The table lists the elastic constant C11 and shear modulus of 10 crystals that contain mercury, calculated with PET-MAD-S 1.6 in UPET.

| crystal | C11 (GPa) | shear modulus (GPa) |
|---|---|---|
| Zn2Cd2HgS5 (R3m) | 86 | 19.89 |
| ZnHgS2 (P6_3mc) | 86 | 20.28 |
| LaCdHg2 (Heusler) | 85 | 18.23 |
| Mg3Hg2SeS4 (R3m) | 76 | 16.30 |
| MgHgSe2 (P-4m2) | 72 | 15.56 |
| MgHg7Se2S6 (P3m1) | 72 | 13.63 |
| HgZnTe2 (P3m1) | 61 | 13.93 |
| Hg3As2 (Pn-3m) | 57 | 6.92 |
| Li3Hg (Fm-3m) | 29 | 7.07 |
| CaHgI3 (R3c) | 25 | 3.80 |

- Of all entries, ZnHgS2 has the highest shear modulus and CaHgI3 the lowest: 20.28 GPa and 3.80 GPa.
- Shear modulus and elastic constant C11 mostly rise together: a higher shear modulus usually means a higher elastic constant C11.
- This does not hold for HgZnTe2 and MgHg7Se2S6. The shear modulus of HgZnTe2, 13.93 GPa, exceeds the 13.63 GPa of MgHg7Se2S6, but the elastic constant C11 of HgZnTe2 is lower: 61 GPa against 72 GPa.